Here are 8 films that contain germanium with their ionisation energy, minimum direct gap and electron affinity. Every value was computed with r2SCAN, and the runs were done in VASP 6.6.1. Before these calculations, all structures had been relaxed with PBE.

| crystal | crystal structure | film | ionisation energy (eV) | minimum direct gap (eV) | electron affinity (eV) |
|---|---|---|---|---|---|
| SrCaGe(100) | Pnma | 8.2 Å | 2.2 | 0.2 | 2.000 |
| SiGe(100) | Pmma | 9.9 Å, H-capped | 4.7 | 1.4 | 3.367 |
| SiGe3(10-10) | P6_3mc | 7.0 Å, H-capped | 4.7 | 1.3 | 3.482 |
| GeSnSb2Te5(010) | Cm | 6.2 Å | 4.6 | 0.8 | 3.816 |
| SiGeO4(001) | P2_1/c | 7.1 Å | 7.6 | 3.7 | 3.912 |
| Al4GeO8(001) | C2/m | 22.8 Å | 6.9 | 2.5 | 4.396 |
| ZnGeAs2(110) | I-42d | 10.2 Å | 5.2 | 0.9 | 4.589 |
| Ge4Br(0001) | – | 13 Å, H-capped, Br at the surface | 5.6 | 0.2 | 5.450 |

The highest ionisation energy belongs to SiGeO4(001) and the lowest ionisation energy to SrCaGe(100), with 7.6 eV and 2.2 eV respectively. There is a general tendency for a larger electron affinity to come with a higher ionisation energy, with some exceptions. Not every crystal fits, though. SiGeO4(001) has an ionisation energy of 7.6 eV against 5.2 eV for ZnGeAs2(110), but its electron affinity, at 3.912 eV, is smaller than the 4.589 eV of ZnGeAs2(110).